Calculated maximum gap near the Fermi level and defect formation energy for point defects in crystals that contain strontium

VASP was used with r2SCAN to calculate maximum gap near the Fermi level and defect formation energy. The calculations cover 17 point defects in crystals that contain strontium. The table below gives the results.

| crystal | crystal structure | defect | max. gap near the Fermi level (eV) | defect formation energy (eV) |
|---|---|---|---|---|
| SrSnS3 | Pnma | Sn-on-S antisite (next to 1 Sn), cell of 40 atoms | 0.24 | 3.850 |
| SrZnSbF | P4/nmm | O interstitial, cell of 33 atoms | 0.67 | -2.062 |
| SrCaSi | Pnma | Ca-on-Sr antisite, cell of 24 atoms | 0.71 | 0.081 |
| Sr6AlGaN6 | P-6 | H interstitial, cell of 29 atoms | 0.72 | 0.080 |
| BaSrCd4P4 | C2/m | Cu interstitial, cell of 31 atoms | 0.81 | 1.901 |
| SrAu2O4 | I4_1/a | Au vacancy, cell of 27 atoms | 1.02 | 4.601 |
| BaSr2Ti3O9 | P-3m1 | Ti vacancy (site 1 of 2), cell of 29 atoms | 1.28 | 15.870 |
| SrBi2O6 | P-31m | H interstitial, cell of 28 atoms | 1.61 | -0.714 |
| Sr2H3I | P-3m1 | H vacancy (12-fold site), cell of 23 atoms | 1.87 | 1.048 |
| Sr3AsBr3 | Pm-3m | Br-on-As antisite, cell of 28 atoms | 2.12 | 1.398 |
| SrSe | rock salt | Se interstitial, cell of 33 atoms | 2.36 | 2.136 |
| Ba3SrMo4O16 | P1 | O vacancy (site 2 of 16), cell of 23 atoms | 2.72 | 5.299 |
| Sr4Se3S | Pm-3m | S-on-Se antisite, cell of 32 atoms | 2.73 | -0.169 |
| Sr2ZrTiO6 | I4/m | Zr-on-Sr antisite, cell of 40 atoms | 3.22 | 2.612 |
| Sr3As2O8 | R-3m | O vacancy (3-fold site), cell of 51 atoms | 4.00 | 3.082 |
| CsSrCl3 | Cmcm | Cl vacancy (4-fold site), cell of 29 atoms | 4.35 | 4.830 |
| BaSrZrGeO6 | F-43m | Sr-on-Ba antisite, cell of 40 atoms | 4.69 | -0.220 |

The maximum gap near the Fermi level ranges from 0.24 eV for the Sn-on-S antisite in SrSnS3 to 4.69 eV for the Sr-on-Ba antisite in BaSrZrGeO6. Knowing the maximum gap near the Fermi level of a crystal in this table says little about its defect formation energy.

The workflow treats the defects as neutral. The reference for exchanged atoms is the pure elements.